# Formation energy, mean nearest-neighbour distance and band gap of crystals that contain gallium

This table contains 11 crystals that contain gallium. Their formation energy, mean nearest-neighbour distance and band gap were not taken from experiment but calculated with r2SCAN in VASP. The mean atomic mass is not a calculated result but follows directly from the chemical formula.

| crystal | formation energy (eV/atom) | mean nearest-neighbour distance (Å) | band gap (eV) | mean atomic mass (u) |
|---|---|---|---|---|
| AlGaO3 (I4/mcm) | -2.2616 | 1.878 | 1.1 | 29 |
| Al3GaP4 (Cm) | -0.6893 | 2.367 | 1.9 | 34 |
| Y6ScGaN8 (R-3m) | -1.7644 | 2.372 | 0.7 | 48 |
| AlGaFe2Co4 (P4/nmm) | -0.3489 | 2.450 | 0.0 | 56 |
| Al3GaSe6 (Cm) | -0.8592 | 2.429 | 1.4 | 62 |
| GaInSbP3 (P3m1) | -0.0138 | 2.498 | 0.0 | 67 |
| Al5Ga3Au4 (P-43m) | -0.3947 | 2.598 | 0.0 | 94 |
| GaSb (P4_2/mnm) | -0.1470 | 2.643 | 0.4 | 96 |
| BaGa2Te4 (Cccm) | -0.9503 | 2.774 | 0.9 | 112 |
| HfGaAu (half-Heusler) | -0.5869 | 2.690 | 0.7 | 148 |
| Ta6GaPt (Pm-3) | -0.2947 | 2.649 | 0.0 | 169 |

A tendency is seen for the formation energy to be lower where the band gap is larger. One deviation is found for Al3GaP4 and Y6ScGaN8. The band gap is 1.9 eV for Al3GaP4 and 0.7 eV for Y6ScGaN8, while the formation energy is -0.6893 eV/atom and -1.7644 eV/atom, so the formation energy of Al3GaP4 is higher despite its larger band gap.